Listed below are lattice parameter a, elastic constant C44, transverse speed of sound and elastic constant C33 of 9 crystals of space group P-3m1 that contain nitrogen. All values were calculated with PET-MAD-S 1.6 using UPET.

```
crystal      a (Å)  C44 (GPa)  transverse speed of sound (km/s)  C33 (GPa)
YIn2N3      3.3661         82                              3.56     322.21
Zr2HfN3     3.2363        170                              3.76     338.65
Nb4Si2CN    3.2443        181                              3.93     358.02
Hf3CN2      3.2304        178                              3.35     371.85
HfTi2N3     3.0835        184                              4.18     400.65
Nb3Mo3C2N4  2.9510        218                              4.37     558.69
Ti3Mo3C2N4  2.9349        182                              4.99     582.70
TiNbN2      2.9395        163                              5.27     610.40
HfW2MoN4    2.8853        253                              3.69     635.56
```

A larger lattice parameter a tends to go with a lower elastic constant C33, with some exceptions. Nb4Si2CN and Zr2HfN3 go against this tendency. The lattice parameter a of Nb4Si2CN is 3.2443 Å and that of Zr2HfN3 is 3.2363 Å, but the elastic constant C33 of Nb4Si2CN, 358.02 GPa, is higher than that of Zr2HfN3, 338.65 GPa.